Density, volume per atom and minimum direct gap computed for a set of elemental crystals

Listed below are 10 elemental crystals with their density, volume per atom and minimum direct gap, all calculated with optB86b-vdW using VASP 6.6.1.

```
crystal,density (g/cm³),volume per atom (Å³),minimum direct gap (eV)
Se (P3_221),5.2,25.21,0.52
S (P3_221),2.2,23.82,2.13
Si (I-43m),2.1,22.26,1.39
Si (Cmcm),2.1,21.81,0.59
Si (C2/m),2.2,21.06,0.57
Si (diamond),2.3,20.29,2.58
Si (P6_3/mmc),2.3,20.28,1.06
Ne (fcc),1.8,18.25,12.08
B (R-3m),2.5,7.25,1.80
C (diamond),3.5,5.69,5.60
```

Sorting by the density gives no clear order in the minimum direct gap. Of all entries, Se has the highest density (5.2 g/cm³) and Ne the lowest density (1.8 g/cm³).